A table of elastic constant C12, longitudinal speed of sound and Poisson's ratio for crystals of space group P4/mmm

This entry holds the elastic constant C12, longitudinal speed of sound and Poisson's ratio of 8 crystals of space group P4/mmm, as calculated with PET-MAD-S 1.6 in UPET 0.3.1. Unlike the other columns, the mean atomic mass needs no calculation. The formula gives it.

<table>
<tr><th>crystal</th><th>mean atomic mass (u)</th><th>C12 (GPa)</th><th>longitudinal speed of sound (km/s)</th><th>Poisson's ratio</th></tr>
<tr><td>Ba2InSbO6</td><td>60.72</td><td>77.2</td><td>5.9</td><td>0.246</td></tr>
<tr><td>YSc2As3</td><td>67.26</td><td>59.2</td><td>5.7</td><td>0.213</td></tr>
<tr><td>Ag3Au</td><td>130.15</td><td>61.3</td><td>3.3</td><td>0.362</td></tr>
<tr><td>Sr2LuVO6</td><td>49.71</td><td>68.7</td><td>6.3</td><td>0.252</td></tr>
<tr><td>HgSnTeSe</td><td>131.47</td><td>49.7</td><td>3.2</td><td>0.312</td></tr>
<tr><td>Sr2VGaO6</td><td>39.19</td><td>113.3</td><td>7.5</td><td>0.239</td></tr>
<tr><td>Al2CuIr</td><td>77.43</td><td>105.5</td><td>5.2</td><td>0.271</td></tr>
<tr><td>Sr2BiH</td><td>96.31</td><td>20.4</td><td>3.5</td><td>0.182</td></tr>
</table>

For Sr2VGaO6 the elastic constant C12 is 113.3 GPa. No crystal in the table goes above that. For Sr2BiH it is 20.4 GPa, and none goes below. The elastic constant C12 and the longitudinal speed of sound tend to rise together in this table. A crystal with a higher elastic constant C12 will most often have a higher longitudinal speed of sound. A few may break the pattern. Not every pair follows the trend. For Al2CuIr the elastic constant C12 is 105.5 GPa and the longitudinal speed of sound is 5.2 km/s. For Sr2LuVO6 they are 68.7 GPa and 6.3 km/s. So Al2CuIr has the higher elastic constant C12, but its longitudinal speed of sound is lower. In this table, 3 crystals contain oxygen. Their mean elastic constant C12 is 86.4 GPa. The remaining crystals average 59.2 GPa.